Young's modulus, longitudinal speed of sound, effective hole mass and effective electron mass of crystals that contain arsenic

The table lists the Young's modulus, longitudinal speed of sound, effective hole mass and effective electron mass of 16 crystals that contain arsenic. All values were calculated with PBEsol in GPAW.

| crystal | structure | Young's modulus (GPa) | longitudinal speed of sound (km/s) | hole mass (mₑ) | electron mass (mₑ) |
|---|---|---|---|---|---|
| Al2AsP | P-4m2 | 107.7 | 6.66 | 0.282 | 0.290 |
| Al2AsP | R3m | 107.7 | 6.66 | 0.277 | 0.314 |
| BeGeAsP | I2_12_12_1 | 141.7 | 6.18 | 0.203 | 0.344 |
| Zn3Al3AsP2S3 | Cm | 100.7 | 6.13 | 0.330 | 0.189 |
| Zn3Al3As2PS3 | Cm | 97.5 | 5.84 | 0.299 | 0.176 |
| Al3SbAsP | P3m1 | 92.9 | 5.73 | 0.247 | 0.327 |
| Al2GaAs3 | I-4m2 | 101.4 | 5.47 | 0.179 | 0.091 |
| Al4SbAs3 | P-43m | 91.7 | 5.45 | 0.198 | 0.145 |
| Al4SbAs3 | P3m1 | 88.5 | 5.40 | 0.263 | 0.143 |
| GaBSbAs | R3m | 139.9 | 5.32 | 0.148 | 0.295 |
| Al2InAs3 | I-4m2 | 88.2 | 5.04 | 0.160 | 0.070 |
| Li6SbAs | P4/mmm | 71.5 | 4.97 | 0.303 | 0.341 |
| Li4Mg4BiAs3 | P-43m | 78.5 | 4.88 | 0.216 | 0.169 |
| AlGa2SbAs2 | Imm2 | 92.3 | 4.83 | 0.095 | 0.040 |
| AlIn4As3P2 | C2 | 81.3 | 4.62 | 0.088 | 0.036 |
| In4AsP3 | Cm | 79.4 | 4.59 | 0.094 | 0.034 |

Crystals that contain indium (3 of them) average 4.75 km/s in longitudinal speed of sound, against 5.66 km/s for the remainder. As a rule, a higher Young's modulus comes with a higher longitudinal speed of sound here, with some exceptions. GaBSbAs and Zn3Al3As2PS3 go against this. GaBSbAs has the higher Young's modulus (139.9 GPa against 97.5 GPa), yet its longitudinal speed of sound is lower (5.32 km/s against 5.84 km/s).